Gap between filled and empty levels and outward shift of the neighbours of point defects in crystals that contain magnesium

The gap between filled and empty levels and outward shift of the neighbours of 10 point defects in crystals that contain magnesium follow. They were calculated with the unnamed plane-wave code, using PBEsol.

| crystal | crystal structure | defect | gap between filled and empty levels (eV) | mean outward shift of neighbours (Å) |
|---|---|---|---|---|
| Mg2ZnCdO4 | Pm | Mg vacancy (site 2 of 2), +0.8% biaxial strain in the (001) plane, cell of 31 atoms | 0.00 | 0.45 |
| MgH2 | rutile | Mg vacancy, cell of 47 atoms | 0.00 | 0.00 |
| MgZnCdTe3 | P3m1 | Zn-on-Mg antisite (site 2 of 2), cell of 48 atoms | 0.97 | -0.12 |
| MgAlGaSe4 | I-4 | Se-on-Mg antisite, cell of 35 atoms | 1.26 | 0.12 |
| Mg4Si2GeSnN8 | P1 | Ge-on-Si antisite (site 1 of 2), cell of 32 atoms | 2.74 | 0.10 |
| MgCdTe2 | R3m | Mg-on-Cd antisite, cell of 28 atoms | 1.43 | -0.02 |
| MgTiO3 | – | Ti-on-Mg antisite, sheet, cell of 30 atoms | 0.00 | -0.12 |
| NaMgBO3 | C2/c | O vacancy (5-fold site), cell of 35 atoms | 2.72 | -0.18 |
| MgSb2O6 | P4_2/mnm | O vacancy (site 1 of 2), cell of 35 atoms | 1.01 | 0.01 |
| MgCdSeS | P3m1 | Cd vacancy, cell of 35 atoms | 0.00 | -0.03 |

Sorting by outward shift of the neighbours gives no clear order in the gap between filled and empty levels.